For 9 crystals that contain platinum, band gaps were calculated with HSE06@PBE using GPAW. The results are given below. Prior to these calculations, all structures were relaxed with r2SCAN+D3(BJ). Mean atomic mass is listed for reference. It is determined by the formula and not by the calculations.

| crystal | structure | mean atomic mass (u) | band gap (eV) |
|---|---|---|---|
| PtO2 | CdI2 type | 75.7 | 2.8 |
| HfPtSnS6 | Cm | 76.1 | 2.0 |
| Hf2PtS6 | C2/m | 82.7 | 1.9 |
| Pt2Sn2SeS7 | Cm | 77.6 | 1.6 |
| Zr2PtSnS8 | C2/m | 62.7 | 1.5 |
| HfPtS4 | C2/m | 83.6 | 1.3 |
| HfPtSe2S2 | Pm | 99.3 | 1.2 |
| PtSnSe2S2 | P3m1 | 89.3 | 1.1 |
| ZrPtSe2S2 | Pm | 84.7 | 1.0 |

On the whole, band gap decreases as mean atomic mass increases. Entries with a higher mean atomic mass mostly show a smaller band gap. HfPtSnS6 and Zr2PtSnS8 deviate from this tendency. HfPtSnS6 has the higher mean atomic mass of the two (76.1 u against 62.7 u), yet its band gap is larger than that of Zr2PtSnS8 (2.0 eV against 1.5 eV).